For 18 crystals of space group P-4m2, the mean nearest-neighbour distance and band gap given below were obtained from TPSS calculations carried out in VASP. The mean atomic mass is not a result of the calculations but follows directly from the chemical formula.

| crystal | mean nearest-neighbour distance (Å) | band gap (eV) | mean atomic mass (u) |
|---|---|---|---|
| SnC3 | 1.812 | 0.00 | 38.7 |
| PbC3 | 1.861 | 0.00 | 60.8 |
| AlPN2 | 1.922 | 0.00 | 21.5 |
| ZrHfO4 | 2.081 | 4.36 | 55.6 |
| HfMoN2F2 | 2.177 | 0.23 | 56.7 |
| GaBAs2 | 2.227 | 0.48 | 57.6 |
| ZrHfN2F2 | 2.228 | 3.51 | 56.0 |
| AlInSbN | 2.247 | 0.00 | 69.4 |
| In2PN | 2.318 | 0.00 | 68.7 |
| SiSn2C | 2.362 | 0.00 | 69.4 |
| In2SbN | 2.400 | 0.00 | 91.4 |
| ScInHgC2 | 2.402 | 0.00 | 76.9 |
| CdZnS2 | 2.418 | 1.56 | 60.5 |
| GaAlAs2 | 2.470 | 1.13 | 61.6 |
| MgHgS2 | 2.499 | 1.22 | 72.3 |
| GaAlSb2 | 2.679 | 0.49 | 85.1 |
| In2SbAs | 2.735 | 0.00 | 106.6 |
| GaInSb2 | 2.736 | 0.00 | 107.0 |

- The mean nearest-neighbour distance ranges from 1.812 Å for SnC3 to 2.736 Å for GaInSb2.
- Mean nearest-neighbour distance and mean atomic mass are positively correlated in this set: crystals whose mean nearest-neighbour distance is larger mostly have a higher mean atomic mass.
- This does not apply to every pair. CdZnS2 has a larger mean nearest-neighbour distance than AlInSbN (2.418 Å and 2.247 Å) and nevertheless a lower mean atomic mass (60.5 u and 69.4 u).
- The tendency is also not followed by ZrHfN2F2 relative to PbC3. The mean nearest-neighbour distance is larger for ZrHfN2F2 (2.228 Å) than for PbC3 (1.861 Å), whereas the mean atomic mass is lower for ZrHfN2F2 (56.0 u) than for PbC3 (60.8 u).